## A table of minimum direct gaps for crystals that contain lead

For 13 crystals that contain lead, we calculate the minimum direct gaps with PBE, running the calculations in CP2K, and collect the results in the table below. Before these calculations, PBEsol relaxes the crystal structures. One column, the mean atomic mass, stands apart: the formula determines it, not the calculations.

| crystal | structure | minimum direct gap (eV) | mean atomic mass (u) |
|---|---|---|---|
| CdPb3Se4 | R-3m | 0.297 | 131.2 |
| Pb6TeS5 | P3m1 | 0.560 | 127.6 |
| Pb3O4 | P4_2/mbc | 1.194 | 97.9 |
| Tl2Pb3O5F2 | I4/mmm | 1.414 | 95.7 |
| Zn2Pb2SeS3 | P3m1 | 1.461 | 90.0 |
| SrHf2PbO6 | Amm2 | 3.559 | 74.8 |
| ScTaPb2O6 | Pmm2 | 2.728 | 73.6 |
| Cu2PbO2 | C2/c | 0.580 | 73.3 |
| ZrSnPb2O6 | I4mm | 2.594 | 72.0 |
| HfAl2PbO6 | I-42m | 3.270 | 53.6 |
| SrZrTiPbO6 | Pmm2 | 2.828 | 53.0 |
| ZrAl2PbO6 | Imm2 | 3.129 | 44.8 |
| Mg4SiPbO8 | F-43m | 2.154 | 32.9 |

No crystal here has a minimum direct gap above that of SrHf2PbO6, 3.559 eV, and none falls below that of CdPb3Se4, 0.297 eV. Where the minimum direct gap is larger, the mean atomic mass tends to be lower. Compare SrHf2PbO6 with Mg4SiPbO8. The minimum direct gap is larger for SrHf2PbO6, 3.559 eV against 2.154 eV, and still the mean atomic mass of SrHf2PbO6 is higher: 74.8 u against 32.9 u. Another exception involves Zn2Pb2SeS3 and Cu2PbO2. The minimum direct gap of Zn2Pb2SeS3 is larger, at 1.461 eV compared with 0.580 eV, but its mean atomic mass is higher: 90.0 u versus 73.3 u.

Calculations like these say nothing about whether each crystal can be made, and some of the crystals are purely theoretical.